Here 6 films with (11-20) faces that contain nitrogen are compared by their ionisation energy and minimum direct gap, each value calculated with PBE+D4 as implemented in CP2K. All geometries come from an earlier relaxation with PBEsol.

```
crystal         crystal structure   film  ionisation energy (eV)  minimum direct gap (eV)
GaAl3N4(11-20)               P3m1  6.3 Å                   5.876                      2.6
AlGaPN(11-20)                P3m1  7.0 Å                   5.415                      1.1
InAlN2(11-20)                P3m1  6.6 Å                   5.460                      1.2
Ga2PN(11-20)                  R3m  5.3 Å                   5.169                      0.8
In2AsN(11-20)                P3m1  3.9 Å                   5.100                      1.4
GaAlN2(11-20)                 R3m  9.4 Å                   5.668                      2.2
```

The ionisation energy ranges from 5.100 eV for In2AsN(11-20) up to 5.876 eV for GaAl3N4(11-20). As a rule, though not without exceptions, a higher ionisation energy goes together with a larger minimum direct gap in this table. Against the tendency, AlGaPN(11-20) combines a higher ionisation energy than In2AsN(11-20) (5.415 eV against 5.100 eV) with a minimum direct gap that is smaller (1.1 eV against 1.4 eV).